The values of band gap and maximum atomic spin moment below were calculated, not measured. They cover 7 crystals that contain rubidium and were obtained with PBE in CP2K.

| crystal | band gap (eV) | max. spin moment of an atom (μB) |
|---|---|---|
| RbYCr2O6 (P4/mmm) | 0.00 | 2.17 |
| RbMnCuN2 (P-4m2) | 0.00 | 3.36 |
| Rb4MoSe2S2 (Cmm2) | 0.29 | 1.63 |
| Rb4MoSeS3 (R3m) | 0.31 | 1.61 |
| RbK3Ni2O4 (Amm2) | 1.03 | 1.16 |
| Rb2NiO2 (I4/mmm) | 1.17 | 1.15 |
| Rb2MnTe2 (Ibam) | 1.21 | 4.75 |

In these data, the band gap does not follow the maximum atomic spin moment in any clear way.